Listed below are 7 crystals of space group P2_1/c with their band gap, effective electron mass and density, as obtained from r2SCAN calculations in GPAW.

| crystal | band gap (eV) | electron mass (mₑ) | density (g/cm³) |
|---|---|---|---|
| HgP2 | 0.3 | 0.201 | 6.20 |
| IrP2 | 0.7 | 0.818 | 9.22 |
| IrAs2 | 0.9 | 1.167 | 10.76 |
| ZnP2 | 1.0 | 0.299 | 3.60 |
| InAgBr4 | 1.0 | 0.565 | 5.10 |
| NaCO2 | 3.8 | 2.470 | 2.38 |
| HfO2 | 4.6 | 1.376 | 10.10 |

NaCO2 has the lowest density in the table, at 2.38 g/cm³. The highest density, 10.76 g/cm³, is found for IrAs2. Between density and band gap there is no evident correlation here.